Calculated values of the maximum zone-centre phonon frequency without LO shift, elastic constant C33 and Young's modulus are reported for 10 crystals of space group P4/mmm that contain platinum. UPET 0.3.1 was used throughout, with PET-OMat-S as the method.

```
crystal    max. phonon at Γ, no LO shift (cm⁻¹)  C33 (GPa)  Young's modulus (GPa)
Ga2PdPt                                  184.44      159.4                   62.7
Ti2CuPt                                  278.23      158.3                   89.3
Al2CoPt                                  405.52      212.2                  124.1
Ti2AgPt                                  241.92      189.0                  144.6
Mn5Ni2Pt3                                244.53      193.0                  161.2
Ti2AuPt                                  258.87      246.8                  168.7
Fe3Pd2Pt                                 241.33      252.8                  204.1
FeCo6Pt                                  249.06      206.8                  215.8
CoNi2Pt3                                 234.49      253.2                  231.1
CoNi9Pt2                                 268.41      280.5                  235.6
```

A tendency for the Young's modulus to be higher in crystals whose elastic constant C33 is higher can be seen in the table. This tendency does not hold for Al2CoPt and Mn5Ni2Pt3. Although Al2CoPt has the higher elastic constant C33 of the two (212.2 GPa against 193.0 GPa), its Young's modulus, 124.1 GPa, is lower than that of Mn5Ni2Pt3, 161.2 GPa. For Ti2CuPt 89.3 GPa, Ti2AgPt 144.6 GPa, Ti2AuPt 168.7 GPa, where one element is replaced by the next heavier member of its group, the Young's modulus becomes larger at each step. Of all entries, CoNi9Pt2 shows the highest Young's modulus (235.6 GPa) and Ga2PdPt the lowest (62.7 GPa). Averaged over the 3 crystals that contain nickel, the Young's modulus is 209.3 GPa. For the rest of the table, the average is 144.2 GPa.